I calculated the elastic constant C44 and estimated Vickers hardness of 17 crystals that contain silicon with PET-OMAD-S in UPET 0.3.1 and list the results in the table below.

| crystal | C44 (GPa) | estimated Vickers hardness (GPa) |
|---|---|---|
| Si7SnC8 (F-43m) | 188.0 | 22.1 |
| Si5CN8 (F-43m) | 172.0 | 27.0 |
| SiC (P6_3mc) | 150.6 | 26.6 |
| Si7GeC8 (P3m1) | 144.2 | 25.7 |
| SiC (P3m1) | 112.4 | 26.8 |
| SiGe2C (P-4m2) | 90.4 | 9.9 |
| Si5Ge3C2 (I-4m2) | 75.0 | 9.5 |
| Si3C (P-3m1) | 63.7 | 7.7 |
| SiGe5 (I-4m2) | 52.3 | 6.3 |
| Si7Ge8Sn (P-4m2) | 49.1 | 6.2 |
| Si7Sn (P-4m2) | 47.9 | 6.0 |
| Si7Ge3 (R3m) | 41.8 | 7.0 |
| Si7Ge (P3m1) | 40.1 | 7.3 |
| SiGe7 (P3m1) | 37.0 | 6.3 |
| Si7GeSn2 (R3m) | 29.6 | 5.3 |
| SiSn (wurtzite) | 26.6 | 4.4 |
| SiSn (P-6m2) | 26.1 | 4.5 |

The estimated Vickers hardness ranges from 4.4 GPa for SiSn (wurtzite) to 27.0 GPa for Si5CN8. I observe a tendency for the elastic constant C44 to increase along with the estimated Vickers hardness, with some exceptions. An exception: SiC (P3m1) has a higher estimated Vickers hardness than Si7SnC8 (26.8 GPa against 22.1 GPa), yet its elastic constant C44 of 112.4 GPa is lower than the 188.0 GPa of Si7SnC8.